Below are 7 crystals of 5 elements. We calculated their formation energy and volume per atom with MS2, using GPAW 26.7.0. The mean atomic mass does not come from the calculations. You can get it from the formula alone.

| crystal | formation energy (eV/atom) | mean atomic mass (u) | volume per atom (Å³) |
|---|---|---|---|
| Mg2Ge2SbAs2P (C2) | -0.27 | 62.06 | 25.4 |
| LaCeTa2SeS (P4mm) | -0.69 | 125.33 | 24.6 |
| AlGaInAsP2 (Pmm2) | -0.43 | 58.07 | 22.9 |
| RbSrCO3F (P-6m2) | -2.43 | 36.01 | 16.6 |
| KSrCO3F (P-6m2) | -2.43 | 29.39 | 16.1 |
| NaSrCO3F (P-6m2) | -2.31 | 27.09 | 15.4 |
| NaTiAgWO6 (R3) | -2.07 | 45.86 | 11.4 |

As a rule, a higher mean atomic mass comes with a larger volume per atom. There may be exceptions. Compare NaTiAgWO6 (mean atomic mass 45.86 u, volume per atom 11.4 Å³) with KSrCO3F (mean atomic mass 29.39 u, volume per atom 16.1 Å³). NaTiAgWO6 has the higher mean atomic mass, yet the smaller volume per atom. In the series NaSrCO3F 15.4 Å³, KSrCO3F 16.1 Å³, RbSrCO3F 16.6 Å³, one element is replaced by the next one down its group. Each time, the volume per atom increases.